Overview of electron affinity, minimum direct gap and ionisation energy for films that contain indium

This page gives calculated electron affinity, minimum direct gap and ionisation energy for 10 films that contain indium. The calculations were done in VASP 6.6.1 at the rSCAN level. The structures used here come from an earlier relaxation with r2SCAN.

<table>
<tr><th>crystal</th><th>crystal structure</th><th>film</th><th>electron affinity (eV)</th><th>minimum direct gap (eV)</th><th>ionisation energy (eV)</th></tr>
<tr><td>InCl(001)</td><td>Cmcm</td><td>6.7 Å</td><td>3.169</td><td>2.375</td><td>5.44</td></tr>
<tr><td>GaInP2(11-20)</td><td>R3m</td><td>8.0 Å</td><td>3.981</td><td>1.904</td><td>5.60</td></tr>
<tr><td>InAlSb2(11-20)</td><td>P3m1</td><td>4.5 Å</td><td>3.781</td><td>1.701</td><td>5.45</td></tr>
<tr><td>AlGaInAs3(11-20)</td><td>P3m1</td><td>8.2 Å</td><td>3.968</td><td>1.613</td><td>5.40</td></tr>
<tr><td>AlIn2Sb3(100)</td><td>I-4m2</td><td>4.5 Å</td><td>3.803</td><td>1.313</td><td>5.12</td></tr>
<tr><td>Sc5InN6(100)</td><td>C2/m</td><td>6.8 Å</td><td>2.763</td><td>1.190</td><td>3.95</td></tr>
<tr><td>Al2GaInSb4(010)</td><td>Cm</td><td>11.0 Å</td><td>4.145</td><td>0.935</td><td>4.96</td></tr>
<tr><td>InSb(110)</td><td>zinc blende</td><td>13.8 Å</td><td>4.034</td><td>0.754</td><td>4.79</td></tr>
<tr><td>In3SbP2(010)</td><td>Imm2</td><td>12.9 Å</td><td>4.117</td><td>0.727</td><td>4.84</td></tr>
<tr><td>InN(10-10)</td><td>wurtzite</td><td>12.4 Å</td><td>4.970</td><td>0.347</td><td>5.32</td></tr>
</table>

InN(10-10) comes out with the largest electron affinity, at 4.970 eV, while Sc5InN6(100) has the smallest electron affinity, at 2.763 eV. On the whole, the electron affinity and the minimum direct gap move in opposite directions: a larger electron affinity tends to come with a smaller minimum direct gap. GaInP2(11-20) and Sc5InN6(100) do not follow this. The electron affinity of GaInP2(11-20) is larger (3.981 eV versus 2.763 eV), but its minimum direct gap of 1.904 eV is larger than the 1.190 eV of Sc5InN6(100). AlGaInAs3(11-20) and InSb(110) are a good example that a similar electron affinity does not mean a similar minimum direct gap: 3.968 eV and 4.034 eV, but 1.613 eV and 0.754 eV.